### Calculated ionisation energy, electron affinity and minimum direct gap for films that contain tellurium

The table below lists the ionisation energy, electron affinity and minimum direct gap of 11 films that contain tellurium, calculated with LDA in GPAW. Before these calculations, all structures had been relaxed with PBEsol.

```
crystal,crystal structure,film,ionisation energy (eV),electron affinity (eV),minimum direct gap (eV)
LiInTe2(11-20),P3m1,9.0 Å,5.571,4.6,0.980
MgCdTe2(110),I-42d,9.1 Å,5.793,3.9,1.890
AlAuTe2(11-20),P3m1,6.6 Å,5.193,4.7,0.546
Ge2SnTe2Se(010),Cm,4.2 Å,4.608,4.0,0.700
ZnTe(11-20),wurtzite,10.7 Å,5.481,3.6,1.841
Bi4Te3S3(010),Cm,4.2 Å,4.754,3.5,1.354
ZnBeTeS(010),Cm,5.8 Å,5.921,4.1,1.931
GeSnTe2(11-20),C2/m,4.3 Å,4.498,3.9,0.727
Hg5Te3Se2(110),–,"12 Å, Se at the surface",5.276,5.1,0.220
CdTe(10-10),wurtzite,4.0 Å,5.541,3.9,1.650
ZnGa2TeS3(101),–,"9 Å, Te at the surface",5.614,4.2,1.419
```

Crystals with a higher ionisation energy mostly have a larger minimum direct gap as well. It does not hold for Hg5Te3Se2(110) and GeSnTe2(11-20). Here the crystal with the higher ionisation energy, Hg5Te3Se2(110) (5.276 eV against 4.498 eV), is also the one whose minimum direct gap is smaller (0.220 eV against 0.727 eV). Likewise, LiInTe2(11-20) does not follow the pattern relative to ZnTe(11-20). Its ionisation energy is higher (5.571 eV, compared with 5.481 eV for ZnTe(11-20)), and yet its minimum direct gap of 0.980 eV is smaller than the value of 1.841 eV for ZnTe(11-20).